For this part of the report, 9 crystals of space group Cmcm were calculated with PET-OMat-S in UPET 0.3.1, and their density and mean nearest-neighbour distance are given in the table.

```
crystal  density (g/cm³)  mean nearest-neighbour distance (Å)
Fe3GeN               8.0                                2.011
AgPdSi2              6.8                                2.531
BaGe                 5.1                                3.078
TiHS2                3.1                                2.027
Ti3Sn                6.0                                2.844
CaSi                 2.4                                2.768
MgAl2Cu              3.6                                2.545
NaClO4               2.4                                1.624
SiGe2                4.3                                2.412
```

For Fe3GeN and TiHS2, the mean nearest-neighbour distance was nearly equal, 2.011 Å against 2.027 Å, yet the density differed clearly, 8.0 g/cm³ against 3.1 g/cm³. Within this set of crystals, mean nearest-neighbour distance and density showed no clear connection.